# Films with (11-20) faces, work function and net spin moment per atom

The table holds 9 films with (11-20) faces with their work function and net spin moment per atom, all calculated with PBEsol using VASP.

```json
[
  {"crystal": "CoRh(11-20)", "crystal structure": "WC type", "film": "3.9 Å", "work function (eV)": 4.563, "net moment per atom (μB)": 1.370},
  {"crystal": "CoPdO2(11-20)", "crystal structure": "R-3m", "film": "7.0 Å", "work function (eV)": 4.680, "net moment per atom (μB)": 0.179},
  {"crystal": "NiPd(11-20)", "crystal structure": "WC type", "film": "9.3 Å", "work function (eV)": 4.747, "net moment per atom (μB)": 0.552},
  {"crystal": "Fe2Pd3Te5(11-20)", "crystal structure": "–", "film": "10 Å, Fe at the surface", "work function (eV)": 4.630, "net moment per atom (μB)": 0.346},
  {"crystal": "FeNiCu(11-20)", "crystal structure": "P3m1", "film": "5.0 Å", "work function (eV)": 4.426, "net moment per atom (μB)": 1.124},
  {"crystal": "MnNiSb2(11-20)", "crystal structure": "–", "film": "8 Å, Ni at the surface", "work function (eV)": 4.805, "net moment per atom (μB)": 0.569},
  {"crystal": "Ni2Pd(11-20)", "crystal structure": "CdI2 type", "film": "5.2 Å", "work function (eV)": 4.737, "net moment per atom (μB)": 0.609},
  {"crystal": "Co3Ru4(11-20)", "crystal structure": "R-3m", "film": "6.5 Å", "work function (eV)": 4.585, "net moment per atom (μB)": 0.576},
  {"crystal": "MgZnCuO3(11-20)", "crystal structure": "P3m1", "film": "9.6 Å", "work function (eV)": 4.971, "net moment per atom (μB)": 0.131}
]
```

I get the smallest net spin moment per atom for MgZnCuO3(11-20) (0.131 μB) and the largest net spin moment per atom for CoRh(11-20) (1.370 μB). I see a tendency for the net spin moment per atom to be smaller where the work function is larger. MnNiSb2(11-20) and CoPdO2(11-20) do not fit the trend: work function 4.805 eV against 4.680 eV, yet net spin moment per atom 0.569 μB against 0.179 μB, so the net spin moment per atom of MnNiSb2(11-20) is larger.